The mean nearest-neighbour distance, band gap and density of 12 crystals of space group Cm are given below. These values come from calculations with PBE in VASP 6.6.1. Note on the mass column: it comes from the formula alone, not from the calculations. Band gaps calculated with PBE are usually smaller than measured ones. With PBE, calculated volumes are usually slightly too large. This makes the densities slightly too low.

```
crystal	mean nearest-neighbour distance (Å)	mean atomic mass (u)	band gap (eV)	density (g/cm³)
Si9C	2.1884	26.5	0.00	2.4
Al4Sb2AsP	2.4980	57.2	0.94	3.7
Zn4CdO5	2.0218	45.4	0.32	5.7
Zn6Te5S	2.5690	88.5	0.75	5.3
Cd3SeS2	2.5890	80.1	0.82	4.9
Si3Sn2C5	1.9506	38.2	1.09	5.0
HfGeSn2Sb4	2.7457	121.9	0.00	5.5
Ta7WSi2C6	2.1509	98.7	0.00	12.8
Si3Ge4Sn	2.4506	61.7	0.00	4.3
Sr2Pb2Bi3Cl3	3.0520	132.3	0.00	6.3
Zn2Hg3Te4Se	2.6883	132.2	0.00	6.8
Li6La2SeC2S	2.3731	37.9	1.67	4.1
```

- Of all the crystals, Sr2Pb2Bi3Cl3 has the largest mean nearest-neighbour distance, with 3.0520 Å. At the other end stands Si3Sn2C5, with 1.9506 Å.
- Next we compare the mean nearest-neighbour distance with the mean atomic mass. Crystals with a larger mean nearest-neighbour distance mostly have a higher mean atomic mass as well.
- An exception to the trend: Al4Sb2AsP has a larger mean nearest-neighbour distance than Ta7WSi2C6 (2.4980 Å against 2.1509 Å), but a lower mean atomic mass (57.2 u against 98.7 u).
- Next, compare Si9C with Zn4CdO5. This comparison also goes against the tendency. The mean nearest-neighbour distance is 2.1884 Å for Si9C and 2.0218 Å for Zn4CdO5, so the mean nearest-neighbour distance of Si9C is larger. The mean atomic mass is 26.5 u for Si9C and 45.4 u for Zn4CdO5. Thus the mean atomic mass of Si9C is lower than that of Zn4CdO5.
- For Si9C and Ta7WSi2C6, the mean nearest-neighbour distance is almost the same, at 2.1884 Å and 2.1509 Å. The mean atomic mass is clearly different. It is 26.5 u for Si9C and 98.7 u for Ta7WSi2C6.